# Crystals that contain magnesium: calculated band gap, mean nearest-neighbour distance and formation energy

Calculated with r2SCAN in VASP 6.6.1, the band gap, mean nearest-neighbour distance and formation energy of 14 crystals that contain magnesium are collected in the table below.

\begin{tabular}{lrrr}
\hline
crystal & band gap (eV) & mean nearest-neighbour distance (Å) & formation energy (eV/atom) \\
\hline
Mg6TeSeO12 (R-3) & 3.42 & 1.9038 & -2.2835 \\
CaMg2CdS4 (Cm) & 3.03 & 2.4897 & -1.5330 \\
CaMg2CdO4 (Cm) & 2.29 & 2.0249 & -2.4447 \\
MgCd3SeS3 (R3m) & 1.91 & 2.5050 & -0.9849 \\
Mg5ZnS6 (Cmmm) & 1.86 & 2.5708 & -1.5097 \\
NaMgP (P6\_3mc) & 1.32 & 2.6441 & -0.5991 \\
MgMn3Te4 (P-43m) & 1.16 & 2.7666 & -0.6885 \\
MgCuAgSiSe4 (I-4) & 1.14 & 2.3919 & -0.6192 \\
MgCu2GeSe4 (I-4) & 0.52 & 2.4271 & -0.5805 \\
Mg2Pb (antifluorite) & 0.25 & 2.9547 & -0.1783 \\
MgHgBi (P4/nmm) & 0.00 & 3.0627 & -0.0990 \\
MgGaIn2 (I-4m2) & 0.00 & 3.1249 & -0.0249 \\
MgZn3P2S (P4/mmm) & 0.00 & 2.4697 & -0.1795 \\
Mg7Pd3 (Im-3m) & 0.00 & 2.7063 & -0.4076 \\
\hline
\end{tabular}

Crystals with a larger mean nearest-neighbour distance mostly have a higher formation energy as well, though not in every case. Against the tendency, MgMn3Te4 shows a larger mean nearest-neighbour distance than MgZn3P2S (2.7666 Å vs. 2.4697 Å), while its formation energy is lower (-0.6885 eV/atom vs. -0.1795 eV/atom). Close in mean nearest-neighbour distance (2.4897 Å vs. 2.4697 Å), CaMg2CdS4 and MgZn3P2S still differ clearly in formation energy: -1.5330 eV/atom against -0.1795 eV/atom. The largest mean nearest-neighbour distance in the table belongs to MgGaIn2 (3.1249 Å), the smallest to Mg6TeSeO12 (1.9038 Å).